Table of density, volume per atom, minimum direct gap and formation energy for crystals of four elements

This entry records density, volume per atom, minimum direct gap and formation energy of 9 crystals of four elements. The values were calculated with PBEsol, using VASP.

| crystal | density (g/cm³) | volume per atom (Å³) | minimum direct gap (eV) | formation energy (eV/atom) |
|---|---|---|---|---|
| Mg3CdHg4O8 (Pm) | 7.800 | 14.85 | 0.20 | -1.210 |
| Sr2LaNbO6 (Fm-3m) | 5.324 | 15.69 | 3.10 | -2.998 |
| BaCaAsI (Pmm2) | 3.408 | 46.19 | 0.94 | -1.172 |
| Rb2CdPbCl6 (P4/mmm) | 3.683 | 31.70 | 2.32 | -1.465 |
| Sc2AlGaN4 (Pmmm) | 4.938 | 10.20 | 0.71 | -1.303 |
| HfTiPb2O6 (P4/m) | 9.556 | 12.80 | 2.07 | -2.532 |
| Ba3CaNb2O9 (P-3m1) | 5.939 | 14.57 | 2.92 | -3.069 |
| Sr2TiPbO6 (I4/m) | 6.634 | 13.17 | 1.73 | -2.518 |
| ZnSiH2O4 (Pm) | 4.507 | 7.34 | 3.52 | -1.804 |

The highest formation energy was found for BaCaAsI, at -1.172 eV/atom. The lowest formation energy was that of Ba3CaNb2O9, at -3.069 eV/atom. In most pairs of crystals, the one with the higher formation energy had the smaller minimum direct gap. The comparison of Rb2CdPbCl6 with Sr2TiPbO6 ran the other way. With -1.465 eV/atom against -2.518 eV/atom, Rb2CdPbCl6 had the higher formation energy, yet its minimum direct gap of 2.32 eV was larger than the 1.73 eV of Sr2TiPbO6. Averaged over the 6 crystals that contain oxygen, the formation energy was -2.355 eV/atom. For the rest it was -1.313 eV/atom.